Minimum optical phonon frequency, bulk modulus, Young's modulus and maximum zone-centre phonon frequency without LO shift for a set of crystals of three elements

Calculations with MACE-MPA-0 in MACE gave the minimum optical phonon frequency, bulk modulus, Young's modulus and maximum zone-centre phonon frequency without LO shift of the 15 crystals of three elements in this table.

| crystal | structure | min. optical phonon at Γ (cm⁻¹) | bulk modulus (GPa) | Young's modulus (GPa) | max. phonon at Γ, no LO shift (cm⁻¹) |
|---|---|---|---|---|---|
| Ga6Bi5Sb | Pmm2 | 30 | 45.22 | 49.63 | 184 |
| Na3LiI4 | P-43m | 32 | 12.95 | 7.21 | 225 |
| Hf6GaPb | Pm-3 | 52 | 85.35 | 117.27 | 166 |
| TaPt2Mo | Pmm2 | 57 | 254.33 | 258.31 | 169 |
| GeSn2C | Pmn2_1 | 60 | 78.24 | 85.02 | 456 |
| AlCu2Ag | R3m | 63 | 100.92 | 96.74 | 260 |
| HfNb2O6 | P-3m1 | 79 | 279.71 | 215.88 | 536 |
| Ti2Nb3N5 | R-3m | 80 | 293.17 | 318.36 | 531 |
| TaNb2W2 | I4/mmm | 86 | 251.61 | 184.39 | 237 |
| Ga2Fe3Mo3 | R-3m | 87 | 190.05 | 145.49 | 224 |
| NiCu2Ag | P4mm | 97 | 124.89 | 121.64 | 227 |
| Mg4MnO5 | I4/mmm | 124 | 137.52 | 224.98 | 516 |
| Mg3CdO4 | C2/m | 138 | 138.09 | 202.11 | 528 |
| Ti5C2N3 | Immm | 151 | 280.49 | 486.30 | 625 |
| NbCoPb | half-Heusler | 176 | 171.65 | 182.26 | 230 |

Crystals with a higher bulk modulus mostly have a higher Young's modulus. TaNb2W2 and Mg4MnO5 go against it. Although the bulk modulus of TaNb2W2 (251.61 GPa) is higher than that of Mg4MnO5 (137.52 GPa), its Young's modulus (184.39 GPa) is lower than the 224.98 GPa of Mg4MnO5.

HfNb2O6 and Ti5C2N3 have nearly the same bulk modulus (279.71 GPa and 280.49 GPa), but their Young's modulus differs clearly: 215.88 GPa against 486.30 GPa. Ti5C2N3 has the highest Young's modulus in the table, 486.30 GPa. Na3LiI4 has the lowest Young's modulus, 7.21 GPa.